### Band gaps of crystals of two elements

We calculated the band gaps of 9 crystals of two elements with PBE+D3(BJ), using PySCF, and collect the values below. Structures used here come from earlier relaxations with PBE. No calculation was needed for the mean atomic mass, which follows from the formula.

| crystal | structure | mean atomic mass (u) | band gap (eV) |
|---|---|---|---|
| SnO2 | rutile | 50.2 | 0.523 |
| AlN | zinc blende | 20.5 | 3.308 |
| SiS2 | I-42d | 30.7 | 3.218 |
| AlAs | wurtzite | 51.0 | 1.728 |
| BAs | zinc blende | 42.9 | 1.258 |
| InAs | zinc blende | 94.9 | 0.000 |
| Bi4Te3 | R-3m | 174.1 | 0.000 |
| GeO2 | rutile | 34.9 | 1.074 |
| CdS | wurtzite | 72.2 | 1.063 |

The band gap and the mean atomic mass tend to move in opposite directions. Where the band gap is larger, the mean atomic mass is mostly lower. AlAs and GeO2 go against this tendency. AlAs has the larger band gap (1.728 eV against 1.074 eV), yet its mean atomic mass, 51.0 u, is higher than that of GeO2, 34.9 u.

Measured band gaps are usually larger than those calculated with PBE+D3(BJ).